This table covers 6 films that contain oxygen. Listed are work function, maximum atomic spin moment and density of states near the Fermi level, calculated at the PBE level with SIESTA 5.4.2. Crystal structures were relaxed beforehand with PBEsol.

```json
[
  {"crystal": "Fe2O3(0001)", "crystal structure": "R-3c", "film": "8.8 Å", "work function (eV)": 3.6, "max. spin moment of an atom (μB)": 3.6, "DOS within 0.2 eV of the Fermi level (states/eV per atom)": 0.8},
  {"crystal": "TiNbO4(010)", "crystal structure": "Pnc2", "film": "4.7 Å", "work function (eV)": 4.3, "max. spin moment of an atom (μB)": 0.0, "DOS within 0.2 eV of the Fermi level (states/eV per atom)": 0.5},
  {"crystal": "CaRuO3(100)", "crystal structure": "Pnma", "film": "8.3 Å", "work function (eV)": 4.4, "max. spin moment of an atom (μB)": 1.2, "DOS within 0.2 eV of the Fermi level (states/eV per atom)": 0.5},
  {"crystal": "NbVO4(100)", "crystal structure": "I-4m2", "film": "7.7 Å", "work function (eV)": 4.4, "max. spin moment of an atom (μB)": 1.8, "DOS within 0.2 eV of the Fermi level (states/eV per atom)": 0.5},
  {"crystal": "TaCrO4(010)", "crystal structure": "Cmmm", "film": "9.8 Å", "work function (eV)": 5.2, "max. spin moment of an atom (μB)": 2.8, "DOS within 0.2 eV of the Fermi level (states/eV per atom)": 0.2},
  {"crystal": "CrO2(100)", "crystal structure": "P4_2/mnm", "film": "6.6 Å", "work function (eV)": 5.9, "max. spin moment of an atom (μB)": 2.3, "DOS within 0.2 eV of the Fermi level (states/eV per atom)": 0.4}
]
```

Knowing maximum atomic spin moment gives no clear indication of work function for these crystals. Values of maximum atomic spin moment range from 0.0 μB for TiNbO4(010) to 3.6 μB for Fe2O3(0001).